This table holds calculated values of the formation energies for 7 crystals of two elements. The calculations were done in Quantum ESPRESSO 7.5 at the BLYP level. Unlike the other columns, the mean atomic mass needs no calculation of the crystal. The formula fixes it.

| crystal | mean atomic mass (u) | formation energy (eV/atom) |
|---|---|---|
| VB2 (P6/mmm) | 24.2 | −0.6192 |
| VN (rock salt) | 32.5 | −0.9187 |
| TiC (rock salt) | 29.9 | −0.9655 |
| ZnO (rock salt) | 40.7 | −1.2685 |
| ZnO (P4_2/mnm) | 40.7 | −1.4961 |
| ZnO (zinc blende) | 40.7 | −1.5074 |
| ZnO (wurtzite) | 40.7 | −1.5128 |

Among these crystals, VB2 has the highest formation energy, at −0.6192 eV/atom, and ZnO (wurtzite) the lowest formation energy, at −1.5128 eV/atom. There is a general tendency for the formation energy to be lower in crystals whose mean atomic mass is higher.

An exception appears with VN and TiC. The formation energy of VN is higher (−0.9187 eV/atom, against −0.9655 eV/atom for TiC), even though VN has the higher mean atomic mass (32.5 u, against 29.9 u). For the 4 crystals that contain oxygen, the mean formation energy comes to −1.4462 eV/atom. The remaining crystals average −0.8345 eV/atom.